## Crystals that contain magnesium: calculated band gaps

Calculations with r2SCAN in VASP 6.6.1 supply the band gaps of the 10 crystals that contain magnesium gathered in the following table. The structures used here had been relaxed beforehand with PBEsol. As for the mean atomic mass, it follows from the formula and involves no calculation.

| crystal | structure | band gap (eV) | mean atomic mass (u) |
|---|---|---|---|
| MgZnO2 | R-3m | 3.34 | 30.4 |
| MgZn2S3 | C222_1 | 3.17 | 41.9 |
| MgHfO3 | I4/mcm | 2.82 | 50.2 |
| Mg2Zn3O5 | Imm2 | 2.11 | 32.5 |
| MgZn2HgTe4 | I-42m | 1.51 | 108.3 |
| Mg4HgSe4S | R3m | 1.27 | 64.6 |
| LaMg2NbO6 | Fm-3m | 0.82 | 37.6 |
| MgZn4HgO6 | Cm | 0.52 | 48.5 |
| MgCrPBr | Pmm2 | 0.00 | 46.8 |
| SrCa3Mg8 | P3m1 | 0.00 | 33.5 |

Averaged over the 5 crystals that contain zinc, the band gap comes to 2.13 eV, while the others average 0.98 eV. Within this set, knowing the mean atomic mass gives no clear indication of the band gap.